PySCF 2.15.1 was used with PBE to calculate density of states near the Fermi level and Fermi velocity. The calculations cover 8 crystals with the hcp structure. The table below gives the results.

```
crystal  DOS within 0.2 eV of the Fermi level (states/eV per atom)  mean Fermi velocity (×10⁵ m/s)
Ag                                                           0.291                           13.21
Li                                                           0.473                            8.01
Pb                                                           0.572                           10.11
Hf                                                           0.753                            3.99
Ta                                                           1.286                            4.68
Nb                                                           1.382                            4.65
Lu                                                           1.732                            2.90
Pd                                                           2.424                            2.17
```

The Fermi velocity and the density of states near the Fermi level mostly move in opposite directions. Where the Fermi velocity is higher, the density of states near the Fermi level is usually lower. Compare Pb with Li. The Fermi velocity is 10.11 ×10⁵ m/s for Pb and 8.01 ×10⁵ m/s for Li, so it is higher for Pb. The density of states near the Fermi level is 0.572 states/eV per atom for Pb and 0.473 states/eV per atom for Li, which is higher for Pb. For Ag, the Fermi velocity is 13.21 ×10⁵ m/s. No other crystal in the table reaches this value. At the other end, Pd has the lowest Fermi velocity, 2.17 ×10⁵ m/s.